Mean nearest-neighbour distance, formation energy and band gap of crystals that contain cadmium

I ran 12 crystals that contain cadmium through the unnamed code at the LDA level. The table gives their mean nearest-neighbour distance, formation energy and band gap. Keep in mind that some of these crystals exist only on paper. The calculations do not tell us whether all of them can be made.

```
crystal              mean nearest-neighbour distance (Å)  formation energy (eV/atom)  band gap (eV)
MgCdS2 (I-42d)                                      2.44                      −1.104            2.1
Mg2Zn3CdSe6 (P31m)                                  2.45                      −0.813            1.3
ZnCd3Te3Se (R3m)                                    2.58                      −0.402            0.6
In2CdSiO6 (I4/m)                                    1.87                      −1.804            0.3
Zn3BeCd4O8 (Pm)                                     1.91                      −1.510            0.2
Cd2Pb2Se3S (I4/mmm)                                 2.85                      −0.469            0.0
Cd2Pb2SeS3 (I4/mmm)                                 2.81                      −0.524            0.0
Cd8SiGe2Sn (I4/mmm)                                 2.74                       0.135            0.0
Zn2Cd2TeSe3 (R3m)                                   2.51                      −0.475            0.0
Mg3Al2Cd2 (Cm)                                      2.94                       0.000            0.0
Cd3TeS2 (I4/mmm)                                    2.64                      −0.427            0.0
CdPt2Se3 (P-3m1)                                    2.50                      −0.425            0.0
```

If you sort by formation energy, the mean nearest-neighbour distance mostly rises along with it. A higher formation energy tends to mean a larger mean nearest-neighbour distance. The trend breaks for CdPt2Se3 and Cd2Pb2SeS3. Their formation energies are −0.425 eV/atom and −0.524 eV/atom, their mean nearest-neighbour distances 2.50 Å and 2.81 Å. So CdPt2Se3 has the higher formation energy but a smaller mean nearest-neighbour distance. The largest mean nearest-neighbour distance in the table belongs to Mg3Al2Cd2 (2.94 Å). The smallest belongs to In2CdSiO6 (1.87 Å).